This brief covers 10 crystals of three elements. For each, it gives net spin moment per atom, density and band gap. The values come from optB88-vdW calculations run in SIESTA.

| crystal | net moment per atom (μB) | density (g/cm³) | band gap (eV) |
|---|---|---|---|
| MnBiS3 (C2/m) | 0.00 | 5.36 | 0.4 |
| TiGaCl6 (R3) | 0.12 | 2.99 | 0.3 |
| FePS3 (C2/m) | 0.00 | 3.09 | 0.2 |
| Co2NiRu (P4/mmm) | 0.91 | 9.92 | 0.0 |
| Ta5CrC6 (C2/m) | 0.17 | 12.98 | 0.0 |
| MnZnO2 (Pmc2_1) | 1.25 | 4.92 | 0.0 |
| CoNiRu2 (Cm) | 0.32 | 10.72 | 0.0 |
| Mn2TeS (P-6m2) | 0.00 | 5.66 | 0.0 |
| CoNiCu (Imm2) | 0.74 | 8.98 | 0.0 |
| CoCuAg (P3m1) | 0.00 | 9.30 | 0.0 |

The highest density belongs to Ta5CrC6, at 12.98 g/cm³. The lowest belongs to TiGaCl6, at 2.99 g/cm³. Sorting by band gap roughly reverses the order by density. The crystals with a larger band gap mostly show a lower density. MnBiS3 and FePS3 form an exception. MnBiS3 has a larger band gap (0.4 eV against 0.2 eV). Its density is higher all the same (5.36 g/cm³ against 3.09 g/cm³). Split the table by whether the crystals contain cobalt. The 4 that do average 9.73 g/cm³ in density. The rest average 5.83 g/cm³.